The table lists the work function and mean nearest-neighbour distance of 13 films with (110) faces that contain tellurium, calculated with PBEsol in VASP 6.6.1.

```
crystal              crystal structure                     film  work function (eV)  mean nearest-neighbour distance (Å)
CuTe(110)                    rock salt                    3.8 Å               5.041                                2.541
TaTe4(110)                           –   9 Å, Te at the surface               4.087                                2.832
LaTe(110)                    rock salt                    6.8 Å               2.748                                3.119
Li2GaPTe(110)                        –  10 Å, Li at the surface               4.590                                2.511
Ba6Y3Nb3Te4O14(110)                  –   9 Å, Te at the surface               4.166                                2.286
LiGaAgPTe(110)                       –  10 Å, Ag at the surface               4.754                                2.522
TaTe3S(110)                          –    9 Å, S at the surface               4.292                                2.625
WSnTe4(110)                       Imma                    5.6 Å               4.788                                2.674
InTe(110)                            –  13 Å, In at the surface               4.368                                3.009
Zn2SnPb3Te6(110)                     –  10 Å, Zn at the surface               4.843                                3.026
LiGaCuPTe(110)                       –  10 Å, Cu at the surface               4.908                                2.441
Pt2SnPb3Te6(110)                     –  10 Å, Pt at the surface               4.718                                2.950
GaIn2Te3(110)                        –  13 Å, Ga at the surface               4.535                                2.950
```

There is no clear link between work function and mean nearest-neighbour distance here. The work function ranges from 2.748 eV for LaTe(110) to 5.041 eV for CuTe(110).